Calculated values of shear modulus and formation energy: crystals of space group P2_1/m

This entry collects shear modulus and formation energy for 7 crystals of space group P2_1/m. The values come from MACE-MPA-0 calculations carried out in MACE 0.3.16. The mean atomic mass column is derived from the formula, not from the calculations.

| crystal | shear modulus (GPa) | mean atomic mass (u) | formation energy (eV/atom) |
|---|---|---|---|
| CaMgH4 | 22.95 | 11 | −0.4238 |
| Y2O3 | 35.65 | 45 | −3.6231 |
| CoNiCuSn | 49.82 | 75 | −0.0101 |
| Ni3IrGe4 | 53.52 | 82 | −0.3100 |
| Ni3PtGe4 | 47.79 | 83 | −0.3401 |
| Ti2TaNbMo4 | 65.09 | 94 | −0.0831 |
| Re2SbS2 | 45.09 | 112 | −0.1792 |

Crystals with a higher formation energy generally have a higher shear modulus as well, though not without exception. CaMgH4 and Y2O3 run against this trend. The formation energy of CaMgH4 is higher (−0.4238 eV/atom versus −3.6231 eV/atom), while its shear modulus is lower (22.95 GPa versus 35.65 GPa). The highest shear modulus here belongs to Ti2TaNbMo4 (65.09 GPa), and the lowest to CaMgH4 (22.95 GPa).